This section reports the formation energy, density and volume per atom of 10 crystals that contain selenium. The values were computed at the PBE+D3(BJ) level using GPAW.

| crystal | structure | formation energy (eV/atom) | density (g/cm³) | volume per atom (Å³) |
|---|---|---|---|---|
| P4Se3S3 | Cm | -0.07 | 3.8 | 19.9 |
| GeSn4Se10 | P-3m1 | -0.32 | 6.0 | 24.8 |
| Nb2Pt3Se9S | P3m1 | -0.54 | 8.2 | 20.5 |
| NbMoTe2Se2 | P3m1 | -0.55 | 7.5 | 22.4 |
| TaGaSe4 | P2/m | -0.55 | 7.0 | 22.3 |
| TiWSe4 | Pmma | -0.72 | 7.5 | 20.3 |
| V2W2Se5S3 | Pm | -0.74 | 7.2 | 18.5 |
| NbW3Se4S4 | P3m1 | -0.81 | 8.0 | 18.8 |
| WMo3Se3S5 | P3m1 | -0.87 | 6.6 | 18.1 |
| ZrHfSnSe6 | Cm | -0.98 | 6.4 | 25.0 |

- No clear trend connects the density with the volume per atom here.
- To obtain the density, the mean atomic mass is divided by the volume per atom. Using u for the mass and Å³ for the volume, the quotient is multiplied by 1.6605. This gives the density in g/cm³.
- The density ranges from 3.8 g/cm³ for P4Se3S3 to 8.2 g/cm³ for Nb2Pt3Se9S.

Such calculations do not establish that the crystals can be made. Some of them have been described only on paper.